**Calculated band gap, electron affinity and ionisation energy of films with (010) faces**

This table holds calculated band gap, electron affinity and ionisation energy for 8 films with (010) faces. The method is PBE, the program GPAW. The structures were relaxed beforehand with PBEsol.

| crystal | crystal structure | film | band gap (eV) | electron affinity (eV) | ionisation energy (eV) |
|---|---|---|---|---|---|
| SnSiO4(010) | Cmmm | 9.7 Å | 1.27 | 5.55 | 6.819 |
| PdPtSe4(010) | P2_1/c | 11.8 Å | 0.17 | 4.38 | 4.547 |
| AlIn5As6(010) | Cm | 19.1 Å | 0.59 | 4.30 | 4.892 |
| GeSnTe2(010) | Cm | 6.4 Å | 0.41 | 3.96 | 4.372 |
| Ga2AsN(010) | Cm | 10.7 Å | 1.38 | 3.91 | 5.289 |
| Al2GaInS6(010) | Cm | 3.7 Å | 1.52 | 3.82 | 5.342 |
| Si5Sn(010) | Imm2 | 17.8 Å, H-capped | 0.51 | 3.78 | 4.287 |
| SrCl2(010) | Pnnm | 6.6 Å | 5.15 | 2.38 | 7.533 |

The ionisation energy ranges from 4.287 eV for Si5Sn(010) to 7.533 eV for SrCl2(010). Crystals with a larger band gap mostly have a higher ionisation energy as well. Si5Sn(010) and PdPtSe4(010) run against this: Si5Sn(010) has the larger band gap (0.51 eV against 0.17 eV), yet its ionisation energy is lower (4.287 eV against 4.547 eV).